Calculated volume per atom, formation energy and Fermi velocity are tabulated for 8 crystals that contain platinum. Calculations were done with r2SCAN in VASP.

| crystal | structure | volume per atom (Å³) | formation energy (eV/atom) | mean Fermi velocity (×10⁵ m/s) |
|---|---|---|---|---|
| AgPtW2 | Pmm2 | 15.717 | 0.265 | 4.7 |
| PtGe2 | I4/mmm | 17.130 | 0.134 | 7.2 |
| NiPt | WC type | 13.353 | -0.036 | 3.0 |
| PtMo | WC type | 15.282 | -0.154 | 5.9 |
| PtTe | NiAs type | 21.900 | -0.196 | 6.8 |
| Cd2Pt | antifluorite | 21.796 | -0.279 | 11.1 |
| AlAgPtRh | Pmmm | 14.860 | -0.415 | 3.8 |
| GaPt3 | Cu3Au type | 14.953 | -0.462 | 3.5 |

A higher Fermi velocity mostly goes with a larger volume per atom here. Against this trend, the volume per atom of PtGe2 (17.130 Å³) is smaller than that of PtTe (21.900 Å³), even though the Fermi velocity of PtGe2 (7.2 ×10⁵ m/s) is higher than that of PtTe (6.8 ×10⁵ m/s). Cd2Pt has the highest Fermi velocity in the table, at 11.1 ×10⁵ m/s. NiPt has the lowest, at 3.0 ×10⁵ m/s.